### Values of density and density of states near the Fermi level for crystals of two elements

With HSE06 in the unnamed plane-wave code, the density and density of states near the Fermi level were calculated for 8 crystals of two elements, and the table collects the results. The mean atomic mass comes from the formula, not from the calculations.

\begin{tabular}{lrrr}
\hline
crystal & density (g/cm³) & DOS within 0.2 eV of the Fermi level (states/eV per atom) & mean atomic mass (u) \\
\hline
PdRu (P-3m1) & 12.270 & 0.9 & 104 \\
InPd5 (P-62m) & 11.433 & 0.4 & 108 \\
Zn2Ge3 (C2/m) & 6.465 & 0.3 & 70 \\
MnGa4 (Im-3m) & 6.364 & 0.3 & 67 \\
HfW2 (cubic Laves) & 16.626 & 0.3 & 182 \\
InAg5 (P-62m) & 9.885 & 0.2 & 109 \\
TiSi2 (Cmcm) & 4.112 & 0.2 & 35 \\
PbS (CsCl type) & 8.341 & 0.1 & 120 \\
\hline
\end{tabular}

Where the mean atomic mass is higher, the density is mostly higher too. A counterexample is PbS, whose mean atomic mass of 120 u is higher than the 104 u of PdRu, while its density, 8.341 g/cm³, is lower than the 12.270 g/cm³ found for PdRu. With a volume per atom of 23.815 Å³ against 14.041 Å³, the atoms of PbS occupy more room than those of PdRu, and this more than offsets their greater mass, making PbS the less dense crystal. The density ranges from 4.112 g/cm³ for TiSi2 to 16.626 g/cm³ for HfW2.